### Crystals that contain zinc: band gaps

The table lists the band gaps of 16 crystals that contain zinc, calculated with evGW0@r2SCAN in VASP 6.6.1. All structures were first relaxed with HSE06, a method other than the one used here. Unlike the other columns, the mean atomic mass was not calculated but taken from the formula.

\begin{tabular}{lrrr}
\hline
crystal & structure & band gap (eV) & mean atomic mass (u) \\
\hline
ZnSnAs2 & I-42d & 0.66 & 83.5 \\
ZnCu2SiTe4 & I-42m & 0.87 & 91.4 \\
Zn3P2 & P4\_2/nmc & 1.06 & 51.6 \\
ZnSiAs2 & I-42d & 1.76 & 60.8 \\
ZnGeS3 & R-3 & 2.25 & 46.8 \\
ZnAl4As4Se & R3m & 2.32 & 55.2 \\
ZnTe & P6\_3mc & 2.54 & 96.5 \\
Mg2ZnCdTe4 & Cm & 2.80 & 92.1 \\
ZnCN2 & R-3m & 4.23 & 26.4 \\
Zn2GeSnO6 & R3 & 4.25 & 41.8 \\
MgZn3C4N8 & R-3m & 4.27 & 23.8 \\
MgZnC2N4 & P2/m & 4.41 & 21.2 \\
HfZn2SnO6 & R3 & 4.65 & 52.4 \\
Zn2SiSnO6 & R3 & 4.93 & 37.4 \\
ZnGeO3 & R-3 & 5.05 & 37.2 \\
Mg3ZnC4N8 & R-3m & 5.13 & 18.6 \\
\hline
\end{tabular}

Across the table, the band gap spans from 0.66 eV for ZnSnAs2 up to 5.13 eV for Mg3ZnC4N8. A larger band gap generally goes with a lower mean atomic mass, although not in every case. Mg2ZnCdTe4 and Zn3P2 run against this tendency. Mg2ZnCdTe4 has the larger band gap of the two (2.80 eV against 1.06 eV), yet its mean atomic mass is higher (92.1 u against 51.6 u). A further exception is found for HfZn2SnO6 relative to ZnCN2. Its band gap of 4.65 eV is larger than the value of 4.23 eV for ZnCN2. Its mean atomic mass, however, is higher, at 52.4 u compared with 26.4 u. Averaged over the 4 crystals that contain oxygen, the band gap is 4.72 eV, against 2.69 eV for the rest.